Density and mean nearest-neighbour distance for a set of crystals of space group R3

Calculated density and mean nearest-neighbour distance are given for 8 crystals of space group R3. The calculations used CHGNet 0.3.0 and were run in the chgnet package.

| crystal | density (g/cm³) | mean nearest-neighbour distance (Å) |
|---|---|---|
| GaCo4Ge3 | 8.720 | 2.396 |
| GaHgSn2O6 | 7.879 | 2.082 |
| Mn2InBiO6 | 6.981 | 2.052 |
| MnFe2BiO6 | 6.536 | 2.040 |
| AgSn2SbO6 | 6.192 | 2.075 |
| ScTiAlBiO6 | 5.985 | 2.000 |
| CrFe3O6 | 4.976 | 1.991 |
| MgTi2NiO6 | 4.368 | 1.915 |

- A higher density mostly goes with a larger mean nearest-neighbour distance in this set.
- Mn2InBiO6 and AgSn2SbO6 do not follow this tendency. Mn2InBiO6 has the higher density (6.981 g/cm³ against 6.192 g/cm³), but its mean nearest-neighbour distance (2.052 Å) is smaller than that of AgSn2SbO6 (2.075 Å).
- GaCo4Ge3 has the largest mean nearest-neighbour distance in this set (2.396 Å). The smallest value is that of MgTi2NiO6 (1.915 Å).